Below are calculated Fermi velocity and density of states near the Fermi level for 8 crystals that contain niobium. Method: LDA, program: FLEUR. The crystal structures were relaxed with PBE+D3(BJ) beforehand. Mean atomic mass comes from the formula alone, not from the calculations.

| crystal | mean Fermi velocity (×10⁵ m/s) | mean atomic mass (u) | DOS within 0.2 eV of the Fermi level (states/eV per atom) |
|---|---|---|---|
| NbO2 (CdI2 type) | 2.4 | 41.63 | 0.9 |
| NbSeS (R3m) | 2.3 | 67.98 | 0.9 |
| NbSe2 (R3m) | 2.6 | 83.62 | 0.9 |
| NbS2 (R3m) | 2.6 | 52.34 | 0.9 |
| NbO2 (R-3m) | 2.7 | 41.63 | 0.8 |
| NbSe2 (R-3m) | 4.7 | 83.62 | 0.6 |
| NbS2 (R-3m) | 4.6 | 52.34 | 0.6 |
| NbSe2 (CdI2 type) | 5.2 | 83.62 | 0.5 |

There is a rough inverse trend. A higher density of states near the Fermi level usually comes with a lower Fermi velocity. Of all the crystals here, NbSeS has the lowest Fermi velocity, 2.3 ×10⁵ m/s, and NbSe2 (CdI2 type) the highest, 5.2 ×10⁵ m/s. With only one element changing down its group, the Fermi velocity goes up step by step: NbO2 (R-3m) 2.7 ×10⁵ m/s, NbS2 (R-3m) 4.6 ×10⁵ m/s, NbSe2 (R-3m) 4.7 ×10⁵ m/s.